Elastic constant C12, lattice parameter a, formation energy and elastic constant C11 of crystals of the Cu3Au type

I ran PBEsol calculations in VASP on 10 crystals of the Cu3Au type to get their elastic constant C12, lattice parameter a, formation energy and elastic constant C11. The table gives the results.

```
crystal,C12 (GPa),a (Å),formation energy (eV/atom),C11 (GPa)
VRu3,240,3.7578,-0.0730,442.6
Mn3Ge,202,3.5935,-0.0727,245.4
Fe3Si,192,3.5245,-0.3071,237.9
GaFe3,174,3.5982,-0.1400,218.2
NiCu3,162,3.5359,0.0104,219.1
Au3Sn,120,4.1996,-0.0328,144.8
ZrCd3,79,4.3437,-0.1393,114.9
In3Pd,65,4.3512,-0.0910,95.0
LuMg3,42,4.5723,-0.0103,46.9
CaCd3,38,4.5565,-0.2256,60.3
```

In this set the lattice parameter a is smallest for Fe3Si (3.5245 Å) and largest for LuMg3 (4.5723 Å). Crystals with a larger lattice parameter a mostly have a lower elastic constant C11, though not without exceptions. VRu3 does not fit this: its lattice parameter a is larger than that of NiCu3 (3.7578 Å against 3.5359 Å), yet its elastic constant C11 is higher (442.6 GPa against 219.1 GPa).